This table gives calculated values of the band gap and effective electron mass for 15 crystals that contain indium. The calculations used HSE06 as implemented in the unnamed plane-wave code. Mean atomic masses are given for reference. They follow from the chemical formulas and are not results of the calculations.

| crystal | structure | band gap (eV) | mean atomic mass (u) | electron mass (mₑ) |
|---|---|---|---|---|
| Ga5In3Sb8 | I-4m2 | 0.37 | 104 | 0.03 |
| InAuS2 | I-42d | 0.38 | 94 | 0.07 |
| AlIn5As3P3 | P3m1 | 1.09 | 77 | 0.07 |
| In2Cu2Se3S | C2 | 0.95 | 78 | 0.10 |
| ZnInCuSe3 | Cm | 0.96 | 80 | 0.10 |
| In4Cu4TeSe3S4 | P1 | 0.55 | 75 | 0.11 |
| InCuSeS | Pm | 0.92 | 72 | 0.11 |
| InCuSeS | Cc | 1.07 | 72 | 0.12 |
| Al4In2Sb4AsP | Cm | 0.38 | 78 | 0.13 |
| InCu2BSe4 | I-4 | 1.77 | 71 | 0.14 |
| ScGa2InS6 | Imm2 | 1.10 | 49 | 0.20 |
| MgGaInS4 | R3m | 1.75 | 48 | 0.21 |
| NaInS2 | I-42d | 3.09 | 50 | 0.30 |
| LiInS2 | I-42d | 3.30 | 46 | 0.31 |
| Y2Sc2InN5 | C2/m | 1.75 | 45 | 0.36 |

As a rule, a larger effective electron mass goes with a lower mean atomic mass, though the pattern is not strict. Al4In2Sb4AsP and In4Cu4TeSe3S4 go against this tendency. The effective electron mass of Al4In2Sb4AsP is larger (0.13 mₑ against 0.11 mₑ), while its mean atomic mass is higher: 78 u against 75 u. The same holds for ZnInCuSe3 and AlIn5As3P3: although ZnInCuSe3 has a larger effective electron mass, 0.10 mₑ compared with 0.07 mₑ, its mean atomic mass (80 u) is higher than that of AlIn5As3P3 (77 u).